**A table of volume per atom and density for crystals of two elements**

Below you will find 9 crystals of two elements. Their volume per atom and density were calculated with PBE+D3(BJ), and CP2K was the program used. Strictly speaking, the mean atomic mass is not a result of these calculations but a value that follows from the formula.

```
crystal    structure  volume per atom (Å³)  mean atomic mass (u)  density (g/cm³)
AgF2        fluorite                  13.3                  48.6            6.089
GeO2          P3_221                  13.7                  34.9            4.222
AgCl       rock salt                  21.1                  71.7            5.636
SnAs       rock salt                  23.9                  96.8            6.737
HgSe2           Pa-3                  25.8                 119.5            7.706
CsO             Immm                  26.6                  74.5            4.648
HgSe        wurtzite                  29.9                 139.8            7.774
In2Te3          R-3m                  30.1                 122.5            6.754
KBi2     cubic Laves                  36.2                 152.4            6.995
```

Looking down the column, KBi2 has the largest volume per atom in the table (36.2 Å³), while AgF2 has the smallest (13.3 Å³). Next, compare mean atomic mass and volume per atom. In this table, a higher mean atomic mass usually goes along with a larger volume per atom. Not every pair follows it. Compare AgF2 and GeO2: the mean atomic mass of AgF2 is 48.6 u, that of GeO2 is 34.9 u, but for the volume per atom we find 13.3 Å³ for AgF2 and 13.7 Å³ for GeO2, so the volume per atom of AgF2 is smaller.